Calculated defect formation energy and maximum shift of a host atom of nitrogen interstitials

The table lists the defect formation energy and maximum shift of a host atom of 16 nitrogen interstitials, all calculated with PET-MAD-S 1.6 in UPET 0.3.1.

```
crystal	crystal structure	defect	defect formation energy (eV)	max. shift of a host atom (Å)
HfTiN	Cmmm	N interstitial, cell of 25 atoms	-3.1	0.14
Ta8W	I4/mmm	N interstitial, cell of 28 atoms	-2.9	0.37
Ti3TaAl8	Cm	N interstitial, cell of 25 atoms	-1.1	0.07
TiRu	CsCl type	N interstitial, cell of 33 atoms	-0.6	0.39
ZrTiInC	P-6m2	N interstitial, cell of 33 atoms	-0.6	0.40
Ga5Pd	I4/mcm	N interstitial, cell of 25 atoms	0.5	0.49
Pd	hcp	N interstitial, cell of 37 atoms	0.8	0.07
SrPd2	cubic Laves	N interstitial, cell of 25 atoms	1.2	0.40
Cu3Au	Cu3Au type	N interstitial, cell of 33 atoms	1.5	0.10
Pt4Si3Ge	Pmc2_1	N interstitial, cell of 33 atoms	1.8	0.67
Pd6Si2Ge	P3	N interstitial, cell of 28 atoms	1.8	0.38
Mo3Si	Pm-3n	N interstitial, cell of 33 atoms	1.9	0.43
Al2Ga2AsN3	Cm	N interstitial, cell of 33 atoms	2.1	0.72
RhTe	NiAs type	N interstitial, cell of 33 atoms	2.6	0.53
HfTiN2	P4/mmm	N interstitial, cell of 33 atoms	2.7	0.68
ZrB2	P6/mmm	N interstitial, cell of 25 atoms	3.1	0.43
```

The defect formation energy tended to follow the maximum shift of a host atom. Crystals whose maximum shift of a host atom was larger generally showed a higher defect formation energy. The tendency did not hold for the N interstitial in ZrTiInC and the N interstitial in Cu3Au. The N interstitial in ZrTiInC had a maximum shift of a host atom of 0.40 Å and a defect formation energy of -0.6 eV, while the N interstitial in Cu3Au had 0.10 Å and 1.5 eV, so the larger maximum shift of a host atom came with the lower defect formation energy.

Energies of the defects, all neutral, were given for atoms exchanged with the pure elements.